We calculate the distance to the site's neighbours and substitution energy of 17 silicon-doped crystals with SevenNet-l3i5, using SevenNet, and collect the results in the table below.

| crystal | crystal structure | defect | mean distance to neighbours (Å) | substitution energy (eV) |
|---|---|---|---|---|
| Na3P | P6_3/mmc | Si-doped, cell of 24 atoms | 3.1278 | 2.005 |
| GeBiSbTe4 | – | Si-doped, sheet, cell of 28 atoms | 2.9418 | 0.692 |
| AlRu | CsCl type | Si-doped, cell of 32 atoms | 2.5384 | -0.423 |
| GaInAsP | Cm | Si-doped, cell of 32 atoms | 2.5143 | 1.113 |
| Al2Ga4SbAs5 | P3m1 | Si-doped, cell of 36 atoms | 2.4703 | 1.491 |
| TiAlNi2 | Heusler | Si-doped, cell of 32 atoms | 2.4513 | -0.015 |
| Al2Ga3As5 | R3m | Si-doped, cell of 30 atoms | 2.4236 | 0.847 |
| SrTiO3 | I4/mcm | Si-doped, cell of 40 atoms | 2.2764 | 8.995 |
| RuO2 | P4_2/mnm | Si-doped, cell of 24 atoms | 2.2348 | 3.464 |
| MgSnP2S6 | – | Si-doped, sheet, cell of 30 atoms | 2.1545 | -0.918 |
| BP | wurtzite | Si-doped, cell of 36 atoms | 2.0250 | 1.074 |
| InAlN2 | P3m1 | Si-doped, cell of 32 atoms | 1.8453 | 0.950 |
| Ga2InN3 | P3m1 | Si-doped, cell of 36 atoms | 1.8086 | -0.722 |
| Zn3Al2SnO8 | Cm | Si-doped, cell of 28 atoms | 1.7787 | 1.990 |
| TaBiSN2 | P-6m2 | Si-doped, cell of 30 atoms | 1.7436 | -3.266 |
| C | – | Si-doped, sheet, cell of 32 atoms | 1.6874 | 3.202 |
| GaBO3 | R-3c | Si-doped, cell of 40 atoms | 1.6804 | 1.440 |

The substitution energy is highest for Si-doped SrTiO3, at 8.995 eV, and lowest for Si-doped TaBiSN2, at -3.266 eV. This set of crystals shows no clear link between substitution energy and distance to the site's neighbours.

The substitution energy is 2.005 eV for Si-doped Na3P and 1.990 eV for Si-doped Zn3Al2SnO8, almost equal. The distance to the site's neighbours, however, is 3.1278 Å for Si-doped Na3P and 1.7787 Å for Si-doped Zn3Al2SnO8. The 4 crystals that contain oxygen have a mean substitution energy of 3.972 eV. The others average 0.464 eV. All defects are neutral, and their energies refer to atoms exchanged with the pure elements.